# A table of crystals of space group Fddd that contain phosphorus: lattice parameter b and lattice parameter c

What follows is a set of 6 crystals of space group Fddd that contain phosphorus, with the lattice parameter b and lattice parameter c of each worked out by calculation with PBE in VASP 6.6.1.

```
crystal  b (Å)  c (Å)
SrNi2P4  9.592  19.00
BaFe2P4  9.505  19.11
SrCo2P4  9.341  19.14
SrMn2P4  9.451  19.27
KNi2P4   9.619  19.03
NdNi2P4  9.291  19.22
```

- KNi2P4 has the largest lattice parameter b in the table, 9.619 Å, and NdNi2P4 the smallest lattice parameter b, 9.291 Å.
- A larger lattice parameter b tends to go with a smaller lattice parameter c in this table.
- The trend is not without exceptions. The lattice parameter b of SrMn2P4 is larger than that of SrCo2P4, 9.451 Å compared with 9.341 Å, but the lattice parameter c of SrMn2P4 is larger: 19.27 Å against 19.14 Å.